## Crystals of space group P4/nmm: longitudinal speed of sound, elastic constant C12 and density

The table below gives the longitudinal speed of sound, elastic constant C12 and density of 11 crystals of space group P4/nmm, calculated with PBEsol in the unnamed code. Mean atomic masses are included for reference. They are fixed by the composition and do not come from the calculations.

| crystal | mean atomic mass (u) | longitudinal speed of sound (km/s) | C12 (GPa) | density (g/cm³) |
|---|---|---|---|---|
| NiPtGe | 108.80 | 4.439 | 182 | 13.5 |
| Ta2Ni3 | 107.60 | 5.107 | 225 | 13.4 |
| TaCrN | 82.32 | 6.754 | 281 | 12.6 |
| TaSeN | 91.31 | 5.070 | 204 | 11.1 |
| ZrNbN2 | 53.04 | 7.885 | 260 | 7.9 |
| CaCdBiF | 95.12 | 3.167 | 28 | 7.1 |
| TiV2N | 40.94 | 7.619 | 179 | 6.0 |
| YMnC | 51.95 | 5.474 | 88 | 6.0 |
| ZrSiS | 50.46 | 7.279 | 89 | 5.1 |
| KLaZrO4 | 47.60 | 5.387 | 32 | 5.1 |
| YMnAl | 56.94 | 5.053 | 52 | 4.8 |

Of the crystals listed, TaCrN has the highest elastic constant C12, at 281 GPa, and CaCdBiF the lowest elastic constant C12, at 28 GPa. There is a general tendency for the density to be higher where the elastic constant C12 is higher, although the pattern is not strict. ZrSiS and CaCdBiF illustrate an exception: the elastic constant C12 of ZrSiS (89 GPa) is higher than that of CaCdBiF (28 GPa), but the density of ZrSiS (5.1 g/cm³) is lower than that of CaCdBiF (7.1 g/cm³). In the same way, although the elastic constant C12 of ZrNbN2 (260 GPa) is higher than that of NiPtGe (182 GPa), the density of ZrNbN2 (7.9 g/cm³) is lower than that of NiPtGe (13.5 g/cm³). Although the elastic constant C12 of NiPtGe (182 GPa) is close to that of TiV2N (179 GPa), their densities differ markedly: 13.5 g/cm³ against 6.0 g/cm³.